**Calculated density, volume per atom and bulk modulus of crystals of four elements**

The table below lists the density, volume per atom and bulk modulus of 6 crystals of four elements, calculated at the LDA level with the unnamed plane-wave code. The mean atomic mass is not a calculated result: it follows directly from the chemical formula.

```
crystal	structure	density (g/cm³)	mean atomic mass (u)	volume per atom (Å³)	bulk modulus (GPa)
La2MnFeO6	Fm-3m	7.490	48.5	10.743	176
MnAlNiRh	Pmmm	8.275	60.9	12.216	208
CoNiPd2Ge4	Pm	9.196	77.6	14.017	166
Zn5CdS2O4	P3m1	5.511	47.3	14.248	115
Zn5CdS5O	P3m1	4.710	51.3	18.088	86
Mg2HgSeS2	Cm	4.571	65.4	23.753	59
```

The data suggest that the bulk modulus is generally lower for crystals with a larger volume per atom. This does not hold for every pair. MnAlNiRh has the larger volume per atom (12.216 Å³ against 10.743 Å³ for La2MnFeO6), yet its bulk modulus is higher: 208 GPa against 176 GPa. Averaged over the 3 crystals that contain sulfur, the volume per atom is 18.696 Å³. For the others the mean is 12.325 Å³.